The table below lists the Fermi velocity, formation energy and lattice parameter a of 11 crystals of the CsCl type, all calculated with vdW-DF-C09 in SIESTA.

```
crystal  mean Fermi velocity (×10⁵ m/s)  formation energy (eV/atom)  a (Å)
ZrRh                              5.614                      −0.779  3.260
TiPd                              3.688                      −0.496  3.134
MgRh                              6.141                      −0.407  3.098
InRh                              3.990                      −0.389  3.212
LaZn                              4.672                      −0.292  3.678
CdAg                             14.846                      −0.093  3.308
ZnAg                             14.383                      −0.057  3.117
LaCu                              4.827                       0.002  3.551
CoPt                              2.253                       0.118  2.982
LiLa                              3.746                       0.188  3.810
RhW                               4.055                       0.390  3.108
```

LiLa has the largest lattice parameter a in the table at 3.810 Å, and CoPt the smallest at 2.982 Å. Fermi velocity and lattice parameter a show no clear connection in this set of crystals. With lattice parameter a values of 3.098 Å and 3.117 Å, MgRh and ZnAg are almost level. Their Fermi velocity is not, at 6.141 ×10⁵ m/s for MgRh and 14.383 ×10⁵ m/s for ZnAg. The 3 crystals that contain lanthanum have a mean lattice parameter a of 3.680 Å, the others one of 3.152 Å.